**Computed work function and density of states near the Fermi level of films that contain sulfur**

The table lists the work function and density of states near the Fermi level of 11 films that contain sulfur, which we calculate with LDA in CP2K.

```
crystal	crystal structure	film	work function (eV)	DOS within 0.2 eV of the Fermi level (states/eV per atom)
La2Sc3S5(110)	–	9 Å, La at the surface	2.6	0.7
ScS(110)	–	9 Å, Sc at the surface	3.3	0.7
Sc3Pb2S5(110)	–	9 Å, Pb at the surface	3.4	0.4
Sc3In2S5(110)	–	9 Å, In at the surface	3.9	0.3
TlNi2TeS(101)	–	7 Å, Te at the surface	4.5	1.0
Al2CS(11-20)	R3m	3.4 Å	4.5	0.5
TlNi2S2(101)	I4/mmm	10.7 Å	5.0	0.9
NiS(11-20)	R3m	18.8 Å	5.2	0.4
CuS2(001)	Pa-3	8.6 Å	5.2	0.6
Ni4Te3S(10-10)	–	14 Å, S at the surface	5.3	0.7
Cu3SO2(101)	–	8 Å, S at the surface	5.4	0.5
```

The density of states near the Fermi level reaches its maximum for TlNi2TeS(101) (1.0 states/eV per atom) and its minimum for Sc3In2S5(110) (0.3 states/eV per atom). Across the table, the density of states near the Fermi level gives no clear guide to the work function.